Here 12 crystals of space group Pmmm are listed with density of states near the Fermi level and Fermi velocity. These values were calculated in VASP with revTPSS. Relaxation of the structures was done separately, with PBEsol. No calculation enters the mean atomic mass. It is fixed by the composition. These results say nothing about whether each crystal can be synthesized. Some of the crystals exist only on paper.

```
crystal   DOS within 0.2 eV of the Fermi level (states/eV per atom)  mean atomic mass (u)  mean Fermi velocity (×10⁵ m/s)
Ni3Pd                                                          1.46                 70.62                            2.42
Ni3Au                                                          1.26                 93.26                            2.34
MnFeCoNi                                                       1.23                 57.10                            2.78
Co2PdPt                                                        0.95                104.84                            3.50
FeCoAuPd                                                       0.76                104.54                            3.36
Ti2SiGe                                                        0.57                 49.11                            3.81
InNiAu2                                                        0.57                141.86                            5.07
FeCoNiPt                                                       0.55                 92.14                            4.36
FeCoNiPd                                                       0.51                 69.97                            4.11
InAu2Pd                                                        0.46                153.79                            6.50
LiSbS2                                                         0.34                 48.21                            5.36
InCuAu2                                                        0.29                143.08                           11.39
```

A higher density of states near the Fermi level mostly goes with a lower Fermi velocity. This is a tendency, not a strict rule. Compare InNiAu2 with FeCoNiPd. The density of states near the Fermi level of InNiAu2 is higher: 0.57 states/eV per atom against 0.51 states/eV per atom. The Fermi velocity of InNiAu2 is higher: 5.07 ×10⁵ m/s against 4.11 ×10⁵ m/s. Of the crystals in the table, Ni3Pd has the highest density of states near the Fermi level, at 1.46 states/eV per atom. The lowest density of states near the Fermi level belongs to InCuAu2, at 0.29 states/eV per atom.